# Calculated Fermi velocity and density of states near the Fermi level of crystals that contain palladium

For 8 crystals that contain palladium, the Fermi velocity and density of states near the Fermi level were calculated with PBE using Elk, and the results are collected below. The structures had been relaxed with PBEsol before these calculations. Unlike the calculated columns, the mean atomic mass comes from the formula.

| crystal | mean Fermi velocity (×10⁵ m/s) | DOS within 0.2 eV of the Fermi level (states/eV per atom) | mean atomic mass (u) |
|---|---|---|---|
| BePd (CsCl type) | 6.007 | 0.41 | 57.72 |
| Ti2ZnPd (P4/mmm) | 2.658 | 1.05 | 66.88 |
| FePd (CsCl type) | 2.896 | 1.39 | 81.13 |
| FePd (P4/mmm) | 2.359 | 2.49 | 81.13 |
| TiInAgPd (F-43m) | 3.129 | 0.60 | 94.24 |
| TaPd3 (I4/mmm) | 5.358 | 0.35 | 125.05 |
| HfPd (CsCl type) | 5.691 | 0.89 | 142.46 |
| AuPd (R-3m) | 5.249 | 0.63 | 151.69 |

BePd has the highest Fermi velocity (6.007 ×10⁵ m/s) and FePd (P4/mmm) the lowest Fermi velocity (2.359 ×10⁵ m/s). Across the table, a higher Fermi velocity generally occurs with a lower density of states near the Fermi level. HfPd runs against this trend: its Fermi velocity is higher than that of TiInAgPd (5.691 ×10⁵ m/s against 3.129 ×10⁵ m/s), yet its density of states near the Fermi level is higher (0.89 states/eV per atom against 0.60 states/eV per atom).